For 11 crystals of space group R3, this entry gives refractive index, elastic constant C12, elastic constant C11 and Debye temperature as obtained from PBEsol calculations in VASP 6.6.1.

<table>
<tr><th>crystal</th><th>long-wavelength refractive index</th><th>C12 (GPa)</th><th>C11 (GPa)</th><th>elastic Debye temperature (K)</th></tr>
<tr><td>Li2TiWO6</td><td>2.168</td><td>103.38</td><td>232</td><td>437.34</td></tr>
<tr><td>Zr3Si3N8</td><td>2.683</td><td>118.22</td><td>251</td><td>571.07</td></tr>
<tr><td>Hf3Si3N8</td><td>2.582</td><td>116.35</td><td>254</td><td>468.09</td></tr>
<tr><td>MgZnSn2O6</td><td>2.075</td><td>136.31</td><td>290</td><td>478.64</td></tr>
<tr><td>LuYSc2O6</td><td>2.107</td><td>149.69</td><td>299</td><td>506.03</td></tr>
<tr><td>AlIn3O6</td><td>2.142</td><td>155.28</td><td>320</td><td>499.24</td></tr>
<tr><td>YAlGaInO6</td><td>2.098</td><td>160.82</td><td>338</td><td>552.64</td></tr>
<tr><td>Al5GaN6</td><td>2.178</td><td>135.68</td><td>374</td><td>840.31</td></tr>
<tr><td>Al3InO6</td><td>1.924</td><td>160.38</td><td>408</td><td>747.74</td></tr>
<tr><td>HfZn2SiO6</td><td>2.120</td><td>176.91</td><td>419</td><td>599.37</td></tr>
<tr><td>Si3Ge3N8</td><td>2.275</td><td>144.85</td><td>424</td><td>769.23</td></tr>
</table>

The Debye temperature ranges from 437.34 K for Li2TiWO6 to 840.31 K for Al5GaN6. The Debye temperature and the elastic constant C11 mostly rise together in this table. Against the trend, Zr3Si3N8 combines a higher Debye temperature than AlIn3O6 (571.07 K versus 499.24 K) with a lower elastic constant C11 (251 GPa versus 320 GPa).